### Mean nearest-neighbour distance and density of crystals of space group R3m that contain antimony

The values of mean nearest-neighbour distance and density shown here for 11 crystals of space group R3m that contain antimony were obtained from calculations with LDA, run in SIESTA 5.4.2.

| crystal | mean nearest-neighbour distance (Å) | density (g/cm³) |
|---|---|---|
| BiSbTe3 | 3.0570 | 7.429 |
| BiSb7Te12 | 3.0280 | 6.907 |
| BiSbSe3 | 2.8695 | 7.023 |
| GeSb2Te2Se2 | 2.8683 | 6.339 |
| GeBiSbSe4 | 2.8208 | 6.707 |
| AlIn4Sb5 | 2.7562 | 5.524 |
| BiSbS3 | 2.7456 | 5.955 |
| BiSbAsN | 2.5518 | 8.276 |
| Al5B2Sb2As5 | 2.3413 | 4.339 |
| BSbAsN | 2.1561 | 5.524 |
| AlInSbN | 2.1470 | 5.466 |

Of all the entries, BiSbAsN reaches the highest density and Al5B2Sb2As5 the lowest, with 8.276 g/cm³ and 4.339 g/cm³ respectively. On the whole, mean nearest-neighbour distance and density rise together in this table: where the mean nearest-neighbour distance is larger, the density is mostly higher too. A departure from this pattern is seen for GeSb2Te2Se2 and BiSbAsN. Their mean nearest-neighbour distances are 2.8683 Å and 2.5518 Å, so GeSb2Te2Se2 has the larger mean nearest-neighbour distance, but the densities are 6.339 g/cm³ and 8.276 g/cm³, so the density of GeSb2Te2Se2 is lower. Of the crystals in the table, 3 contain aluminium. Their mean density is 5.110 g/cm³, against 6.770 g/cm³ for the others.